# Calculated bulk modulus, formation energy, elastic constant C13 and mean nearest-neighbour distance for crystals that contain indium

We calculated bulk modulus, formation energy, elastic constant C13 and mean nearest-neighbour distance for 11 crystals that contain indium with MACE-MPA-0, using MACE 0.3.16. The table gives the results.

| crystal | structure | bulk modulus (GPa) | formation energy (eV/atom) | C13 (GPa) | mean nearest-neighbour distance (Å) |
|---|---|---|---|---|---|
| AlIn5PN5 | P3m1 | 108.75 | -0.1148 | 79.9 | 2.146 |
| InPt2Ir | P4/mmm | 207.06 | -0.1755 | 172.8 | 2.838 |
| AlIn2P2N | P3m1 | 81.50 | -0.1671 | 48.4 | 2.299 |
| In2Fe3Mo3 | R-3m | 150.83 | 0.3004 | 116.7 | 2.631 |
| Zn2Al3InO8 | R-3m | 171.47 | -2.4472 | 97.7 | 1.969 |
| LaScIn2O6 | P-6m2 | 122.34 | -2.4399 | 65.2 | 2.189 |
| InPbSe2 | P4/mmm | 46.50 | -0.4871 | 25.4 | 3.039 |
| InAu2 | I4/mmm | 91.63 | -0.1626 | 85.6 | 2.839 |
| ScInO3 | R3 | 129.48 | -2.6211 | 67.9 | 2.111 |
| AlIn2Sb2N | P3m1 | 51.16 | 0.0254 | 40.4 | 2.395 |
| GaIn6P7 | R3m | 68.15 | -0.2430 | 42.0 | 2.545 |

The bulk modulus and the elastic constant C13 largely follow each other: a higher bulk modulus usually comes with a higher elastic constant C13. Against this tendency, LaScIn2O6 has a higher bulk modulus than InAu2 (122.34 GPa against 91.63 GPa) and still a lower elastic constant C13 (65.2 GPa against 85.6 GPa). The bulk modulus is highest for InPt2Ir, at 207.06 GPa, and lowest for InPbSe2, at 46.50 GPa.